## Calculated mean nearest-neighbour distance and density of crystals of space group C222

This table gives mean nearest-neighbour distance and density for 14 crystals of space group C222. Calculations done in SIESTA at the PBE level.

| crystal | mean nearest-neighbour distance (Å) | density (g/cm³) |
|---|---|---|
| La3ScSi4Ge4 | 2.6629 | 5.374 |
| ZrTaW2Si8 | 2.5450 | 8.115 |
| HfTi2SiO8 | 1.8881 | 5.143 |
| TiSi2O6 | 1.6568 | 2.307 |
| ZrSi2O6 | 1.6737 | 2.570 |
| WMo2Si6 | 2.5756 | 7.349 |
| AlGaIn4As6 | 2.6023 | 4.978 |
| AlIn4BAs6 | 2.4569 | 5.067 |
| Hg3Te2Se | 2.8283 | 8.409 |
| ZrTi2NbO8 | 1.9980 | 4.373 |
| Hf2TiWSi8 | 2.5784 | 7.476 |
| ZrHfGe2Se8 | 2.6119 | 5.071 |
| HfTi2GeO8 | 1.9474 | 5.355 |
| HfSi2O6 | 1.6707 | 3.533 |

Trend: higher density, larger mean nearest-neighbour distance. It holds for most rows, not all. One case that does not fit: ZrTaW2Si8 against ZrHfGe2Se8. The density of ZrTaW2Si8 is higher (8.115 g/cm³ against 5.071 g/cm³). Its mean nearest-neighbour distance is smaller (2.5450 Å against 2.6119 Å). HfTi2SiO8 and AlIn4BAs6 have nearly the same density (5.143 g/cm³ and 5.067 g/cm³). Their mean nearest-neighbour distances differ clearly: 1.8881 Å and 2.4569 Å.